## A data brief on films that contain nitrogen: mean nearest-neighbour distance, band gap and surface energy

The mean nearest-neighbour distance, band gap and surface energy shown for the following 6 films that contain nitrogen were obtained by calculation, with PBE+D3(BJ) as the method and SIESTA as the code.

| crystal | crystal structure | film | mean nearest-neighbour distance (Å) | band gap (eV) | surface energy (J/m²) |
|---|---|---|---|---|---|
| Si3N4(0001) | P6_3/m | 5.9 Å | 1.678 | 2.189 | 3.07 |
| CaGeN2(110) | I-42d | 7.7 Å | 1.979 | 1.808 | 1.68 |
| LuCuIN(11-20) | P3m1 | 7.4 Å | 2.147 | 1.335 | 1.00 |
| MgSnN2(11-20) | R3m | 3.4 Å | 1.988 | 1.202 | 1.44 |
| Al2PN(11-20) | R3m | 8.6 Å | 1.996 | 0.697 | 0.84 |
| Sn3N4(0001) | P6_3/m | 8.6 Å | 2.059 | 0.000 | 1.66 |

At 3.07 J/m², the surface energy of Si3N4(0001) is the highest in the set. At the other end is Al2PN(11-20), with 0.84 J/m². On the whole, the mean nearest-neighbour distance and the surface energy move in opposite directions: a larger mean nearest-neighbour distance mostly goes with a lower surface energy. Compare LuCuIN(11-20) with Al2PN(11-20): the mean nearest-neighbour distance is 2.147 Å for LuCuIN(11-20) and 1.996 Å for Al2PN(11-20), so LuCuIN(11-20) has the larger mean nearest-neighbour distance. Its surface energy, however, is higher, 1.00 J/m² against 0.84 J/m².